PBE+D3(BJ) calculations in VASP supply the maximum gap near the Fermi level and defect formation energy for the 9 bromine vacancies of this table.

```
crystal    crystal structure                                      defect  max. gap near the Fermi level (eV)  defect formation energy (eV)
TiBrN                   Pmmn                Br vacancy, cell of 23 atoms                                 0.6                           2.5
Ta2Br5Cl3                 Cm  Br vacancy (site 2 of 3), cell of 29 atoms                                 0.8                           2.3
BeBr2                   Ibam                Br vacancy, cell of 29 atoms                                 2.1                           2.2
Pb2I3Br                 P3m1                Br vacancy, cell of 23 atoms                                 1.6                           3.0
SbSBr                   Pnma                Br vacancy, cell of 23 atoms                                 1.0                           2.5
Hf2BrN2Cl                R3m                Br vacancy, cell of 23 atoms                                 2.0                           3.6
ZrHfBr8                   P2  Br vacancy (site 4 of 4), cell of 29 atoms                                 2.2                           3.6
VBrCl                     Cm                Br vacancy, cell of 35 atoms                                 0.7                           3.7
GaSBr                   Pmmn                Br vacancy, cell of 23 atoms                                 1.2                           2.3
```

Sorting the table by defect formation energy leaves the maximum gap near the Fermi level without a clear pattern. Of the crystals listed, the Br vacancy in VBrCl has the highest defect formation energy, at 3.7 eV, and the Br vacancy in BeBr2 the lowest, at 2.2 eV.

Defect energies are given for neutral defects, with atoms exchanged with the pure elements.